For 7 crystals of four elements we ran PBE+D3(BJ) calculations in the unnamed code. The table shows the resulting minimum optical phonon frequency, density and refractive index.

```json
[
  {"crystal": "WMoSe2S2", "structure": "Pm", "min. optical phonon at Γ (cm⁻¹)": 123, "density (g/cm³)": 7.5, "long-wavelength refractive index": 3.64},
  {"crystal": "WMoSe2S2", "structure": "Cm", "min. optical phonon at Γ (cm⁻¹)": 117, "density (g/cm³)": 7.5, "long-wavelength refractive index": 3.65},
  {"crystal": "WMo3Se3S5", "structure": "Pm", "min. optical phonon at Γ (cm⁻¹)": 30, "density (g/cm³)": 6.6, "long-wavelength refractive index": 3.61},
  {"crystal": "BiSbS2I2", "structure": "Pmn2_1", "min. optical phonon at Γ (cm⁻¹)": 28, "density (g/cm³)": 6.1, "long-wavelength refractive index": 3.26},
  {"crystal": "Al4TeSe2S", "structure": "P3m1", "min. optical phonon at Γ (cm⁻¹)": 22, "density (g/cm³)": 3.5, "long-wavelength refractive index": 2.67},
  {"crystal": "AlB3P2N2", "structure": "Imm2", "min. optical phonon at Γ (cm⁻¹)": -38, "density (g/cm³)": 2.2, "long-wavelength refractive index": 2.74},
  {"crystal": "Al2GaBN4", "structure": "P-6m2", "min. optical phonon at Γ (cm⁻¹)": -160, "density (g/cm³)": 3.3, "long-wavelength refractive index": 2.32}
]
```

On the whole, a higher refractive index goes with a higher minimum optical phonon frequency in this table. Expect some exceptions. The tendency does not hold for WMoSe2S2 (Cm) and WMoSe2S2 (Pm). The refractive index of WMoSe2S2 (Cm) is 3.65 and that of WMoSe2S2 (Pm) is 3.64, but the minimum optical phonon frequency of WMoSe2S2 (Cm) (117 cm⁻¹) is lower than that of WMoSe2S2 (Pm) (123 cm⁻¹). Crystals that contain aluminium (3 of them) have a mean refractive index of 2.58, whereas the other crystals average 3.54.

Phonon frequencies below zero in this table are imaginary frequencies written with a minus sign. Any such frequency means the structure cannot be stable in this form.